### The band gaps of crystals of four elements, calculated

Calculated values of band gaps follow for 15 crystals of four elements. Method: HSE06@PBE. Program: GPAW 26.7.0. Geometries come from an earlier relaxation with PBEsol. Mean atomic mass is not a calculated result. It follows from the formula.

| crystal | structure | mean atomic mass (u) | band gap (eV) |
|---|---|---|---|
| Sr4H4Br3Cl | I4mm | 52 | 4.89 |
| HfSnPb2O6 | P4/mmm | 81 | 3.62 |
| MgZrB2O6 | R-3 | 23 | 6.48 |
| HfSn2Pb3O9 | P4/mmm | 79 | 3.70 |
| LiH2IO | Cmcm | 30 | 4.80 |
| Mg2Zn3HgO6 | C2 | 45 | 2.19 |
| MgIn2GeO6 | R3 | 42 | 3.66 |
| BaCaSn2O6 | Imm2 | 51 | 3.21 |
| Cd6Te2SeS3 | Cm | 92 | 1.35 |
| ZnH4SN2 | P2_1 | 16 | 4.42 |
| AlGa2As2P | Cm | 58 | 2.08 |
| Zn8Te4Se3S | I-4m2 | 81 | 1.84 |
| K2TlSbBr6 | Fm-3m | 88 | 1.15 |
| Sr2H2BrCl | P4mm | 49 | 5.05 |
| Rb2AgPO4 | P2_1/m | 47 | 3.97 |

At the top of the range in band gap stands MgZrB2O6, with 6.48 eV. At the bottom stands K2TlSbBr6, with 1.15 eV. Broadly, as the mean atomic mass rises here, the band gap falls. Sr4H4Br3Cl goes against this. Its mean atomic mass is higher than that of MgIn2GeO6 (52 u against 42 u), yet its band gap is larger (4.89 eV against 3.66 eV).